## Calculated change in volume per atom, density of states near the Fermi level and distance to the site's neighbours of iridium-doped crystals

Here is what I got for 10 iridium-doped crystals. The table lists their change in volume per atom, density of states near the Fermi level and distance to the site's neighbours, all calculated with HSE06 in the unnamed code.

```
crystal  crystal structure                      defect  change in volume (%)  DOS within 0.4 eV of the Fermi level (states/eV per atom)  mean distance to neighbours (Å)
TiCo2          cubic Laves  Ir-doped, cell of 24 atoms                 2.123                                                      0.889                             2.40
Ru                     hcp  Ir-doped, cell of 36 atoms                 0.153                                                      0.604                             2.66
TiPt3           Cu3Au type  Ir-doped, cell of 32 atoms                -0.315                                                      0.263                             2.74
AlRu             CsCl type  Ir-doped, cell of 32 atoms                 0.667                                                      0.513                             2.57
AlPt                 P2_13  Ir-doped, cell of 32 atoms                -0.184                                                      0.241                             2.58
Ag3Pt           Cu3Au type  Ir-doped, cell of 32 atoms                -0.252                                                      0.288                             2.86
Al                    Immm  Ir-doped, cell of 48 atoms                -1.173                                                      0.348                             2.76
Ti                     hcp  Ir-doped, cell of 36 atoms                -0.940                                                      0.746                             2.86
AuSn             NiAs type  Ir-doped, cell of 32 atoms                -1.898                                                      0.339                             2.75
AlFeCo2            Heusler  Ir-doped, cell of 32 atoms                 1.817                                                      0.375                             2.53
```

I get the largest change in volume per atom for Ir-doped TiCo2, 2.123 %, and the smallest change in volume per atom for Ir-doped AuSn, -1.898 %. In general, the change in volume per atom goes down as the distance to the site's neighbours goes up. Where the distance to the site's neighbours is larger, the change in volume per atom tends to be smaller. One case that doesn't fit is Ir-doped Ag3Pt compared with Ir-doped AuSn. The distance to the site's neighbours of Ir-doped Ag3Pt is 2.86 Å and that of Ir-doped AuSn is 2.75 Å, but the change in volume per atom of Ir-doped Ag3Pt (-0.252 %) is larger than the -1.898 % of Ir-doped AuSn.